Crystals that contain palladium: shear modulus, mean nearest-neighbour distance and bulk modulus

For 11 crystals that contain palladium, shear modulus, mean nearest-neighbour distance and bulk modulus as calculated with MACE-MPA-0 using MACE 0.3.16.

| crystal | shear modulus (GPa) | mean nearest-neighbour distance (Å) | bulk modulus (GPa) |
|---|---|---|---|
| FePd3B4 (Cm) | 48.9 | 1.97 | 193.46 |
| Co2Pd2Si3Ge (Pm) | 63.5 | 2.32 | 153.91 |
| Pd2Si (antifluorite) | 44.5 | 2.48 | 137.36 |
| Ni5Pd (C2/m) | 83.7 | 2.48 | 201.24 |
| CoNi3Pd4 (R3m) | 71.6 | 2.58 | 175.83 |
| Al3Pd3PtGe (R3) | 55.3 | 2.59 | 140.09 |
| CaCoPdAs2 (I-4m2) | 23.1 | 2.60 | 72.57 |
| Ni3Au2Pd2Pt (Fmm2) | 47.7 | 2.65 | 156.94 |
| Ga2PdPt5 (I4/mmm) | 61.8 | 2.78 | 196.99 |
| TiAgPd2 (Pmmn) | 48.1 | 2.78 | 147.15 |
| ThHf3Pd12 (P-3m1) | 72.8 | 2.82 | 177.18 |

Crystals with a higher shear modulus mostly have a higher bulk modulus. Co2Pd2Si3Ge and FePd3B4 go against this. Co2Pd2Si3Ge has the higher shear modulus (63.5 GPa against 48.9 GPa) but a lower bulk modulus (153.91 GPa against 193.46 GPa). For the 3 crystals that contain cobalt, the mean bulk modulus is 134.10 GPa, compared with 168.80 GPa for the rest.